Below are mean nearest-neighbour distance and energy above the bulk of 8 sheets that contain antimony. The values come from SevenNet-0+D3(BJ) calculations run in SevenNet.

<table>
<tr><th>crystal</th><th>form</th><th>mean nearest-neighbour distance (Å)</th><th>energy above the bulk (J/m²)</th></tr>
<tr><td>SbI3</td><td>single layer</td><td>3.0377</td><td>0.205</td></tr>
<tr><td>Sb2Te3</td><td>2 layers</td><td>3.0285</td><td>0.432</td></tr>
<tr><td>Bi2Sb4Te7Se2</td><td>2 layers</td><td>2.9789</td><td>0.430</td></tr>
<tr><td>Sb2Te2Se</td><td>single layer</td><td>2.9499</td><td>0.467</td></tr>
<tr><td>Bi2Sb2Te3Se3</td><td>2 layers</td><td>2.9176</td><td>0.464</td></tr>
<tr><td>Bi3SbTe4S2</td><td>single layer</td><td>2.9058</td><td>0.415</td></tr>
<tr><td>ScSb3Te5Se</td><td>single layer</td><td>2.8588</td><td>0.402</td></tr>
<tr><td>BiSb3Te3S3</td><td>single layer</td><td>2.8021</td><td>0.426</td></tr>
</table>

Mean nearest-neighbour distance and energy above the bulk show no clear relation in this table. The highest energy above the bulk in the table belongs to Sb2Te2Se (0.467 J/m²), the lowest to SbI3 (0.205 J/m²).